Calculated surface energy and mean nearest-neighbour distance of films that contain indium

Calculations with PET-OMAD-S in UPET gave the surface energy and mean nearest-neighbour distance of the 13 films that contain indium in this table.

```
crystal,crystal structure,film,surface energy (J/m²),mean nearest-neighbour distance (Å)
LiInTe2(110),I-42d,6.9 Å,0.330,2.711
InBi(100),P4/nmm,4.9 Å,0.376,3.212
In2SbAs(11-20),P3m1,4.4 Å,0.377,2.646
In2AsN(11-20),R3m,5.8 Å,0.536,2.243
Al2InAs3(11-20),P3m1,4.2 Å,0.585,2.446
In4Cu(110),Ccce,8.2 Å,0.624,2.614
InAg(11-20),P3m1,4.7 Å,0.677,2.754
AlGa2In2P5(11-20),R3m,7.9 Å,0.757,2.388
Ga3In2P5(100),Imm2,8.0 Å,0.763,2.373
In2Ag3BiO6(010),C2/m,10.2 Å,0.825,2.080
AlGaInN3(11-20),P3m1,6.6 Å,1.596,1.895
YScIn2N4(010),C2/m,8.4 Å,2.058,2.206
ScInN2(11-20),R-3m,14.8 Å,2.136,2.191
```

Where the surface energy is higher, the mean nearest-neighbour distance tends to be smaller. An exception: InAg(11-20) has a higher surface energy than In2AsN(11-20) (0.677 J/m² against 0.536 J/m²), and still its mean nearest-neighbour distance of 2.754 Å is larger than that of In2AsN(11-20), 2.243 Å. Of these, ScInN2(11-20) has the highest surface energy (2.136 J/m²) and LiInTe2(110) the lowest surface energy (0.330 J/m²). Split the table: 4 crystals contain nitrogen, with a mean surface energy of 1.582 J/m². The others average 0.590 J/m².